**Band gaps for a set of crystals that contain calcium**

Below are band gaps of 12 crystals that contain calcium, calculated with G0W0@PBEsol using VASP. The calculations start from structures already relaxed with PBEsol. The mean atomic mass follows directly from each formula and is not a result of the calculations.

```
crystal            structure  mean atomic mass (u)  band gap (eV)
CaY2Te4                 P2/m                   104          1.381
SrCaPI                  Pmm2                    71          1.733
CaY2Te2Se2              P2/m                    90          1.877
Ca2AsCl                 P3m1                    48          2.477
Ca3BiCl3               Pm-3m                    62          3.294
Ca3AsCl3               Pm-3m                    43          3.312
CaZnO2              I4_1/amd                    34          4.068
CaTiO3                  P4mm                    27          4.120
Ca2ZrTiO6               P4mm                    32          5.051
CaZrO3      cubic perovskite                    36          5.114
CaO                rock salt                    28          6.006
CaF2                fluorite                    26         10.649
```

On the whole, mean atomic mass runs against band gap: where the band gap is larger, the mean atomic mass tends to be lower. CaZrO3 and CaTiO3 go against this: CaZrO3 has the larger band gap of the two (5.114 eV against 4.120 eV), yet its mean atomic mass is higher, 36 u against 27 u. The largest band gap in the table belongs to CaF2, at 10.649 eV, and the smallest to CaY2Te4, at 1.381 eV.

Such calculations leave open whether all of these crystals can be made, since some exist only on paper.